# Table of minimum direct gap and ionisation energy for films with (001) faces

The table holds calculated minimum direct gap and ionisation energy. It covers 14 films with (001) faces. The method is PBE, and the program is GPAW.

```
crystal       crystal structure                     film  minimum direct gap (eV)  ionisation energy (eV)
MoSBr(001)                F-43m                   10.1 Å                     0.67                   4.969
Si(001)                    Cmcm          6.4 Å, H-capped                     0.78                   4.547
GeSnO4(001)              P2_1/c                    7.5 Å                     0.87                   7.436
Si3Ge(001)                 P2/m          6.8 Å, H-capped                     1.06                   4.639
BiS2(001)                  C2/m                   22.0 Å                     1.38                   5.057
GaSb(001)                  Pa-3                    3.8 Å                     1.44                   5.166
SiGeO4(001)              P2_1/c                    7.1 Å                     3.01                   7.146
MgTi2O5(001)               Cmcm                    5.1 Å                     3.07                   6.019
RbKH2(001)                    –  11 Å, Rb at the surface                     3.21                   3.172
RbH(001)              rock salt                    9.0 Å                     3.37                   3.459
HfO2(001)                rutile                   14.6 Å                     3.60                   5.576
Na3HF2(001)                C2/m                    6.3 Å                     4.31                   4.811
NaCl(001)             rock salt                   11.2 Å                     5.00                   6.752
RbBH4(001)                F-43m                    7.0 Å                     5.59                   6.567
```

No clear trend links ionisation energy and minimum direct gap in these data.